## Table of change in volume per atom, distance to the site's neighbours and density of states near the Fermi level for point defects in crystals that contain ruthenium

I ran HSE06 calculations in the unnamed code for 6 point defects in crystals that contain ruthenium and collected their change in volume per atom, distance to the site's neighbours and density of states near the Fermi level in the table below.

| crystal | crystal structure | defect | change in volume (%) | mean distance to neighbours (Å) | DOS within 0.4 eV of the Fermi level (states/eV per atom) |
|---|---|---|---|---|---|
| RuO2 | rutile | 12.5% Zr | 3.433 | 2.06 | 0.2 |
| Sr2RuO4 | I4/mmm | Sb-doped, cell of 35 atoms | 2.073 | 1.95 | 0.1 |
| BaRuO3 | R-3m | Sb-doped, cell of 30 atoms | 2.751 | 1.99 | 0.3 |
| NbRu3 | Cu3Au type | Ta-doped, cell of 32 atoms | 0.054 | 2.72 | 0.8 |
| AlRu | CsCl type | Mg-doped, cell of 32 atoms | 0.696 | 2.63 | 0.6 |
| Ru | hcp | 4.17% Ag | 0.995 | 2.71 | 0.7 |

Crystals with a larger change in volume per atom tend to have a lower density of states near the Fermi level, though not in every case. One exception is RuO2 with 12.5% Zr: its change in volume per atom is larger than that of Sb-doped Sr2RuO4 (3.433 % against 2.073 %), yet its density of states near the Fermi level is higher (0.2 states/eV per atom against 0.1 states/eV per atom). Taking only the 3 crystals that contain oxygen, I get a mean change in volume per atom of 2.752 %, compared with 0.582 % for all other entries.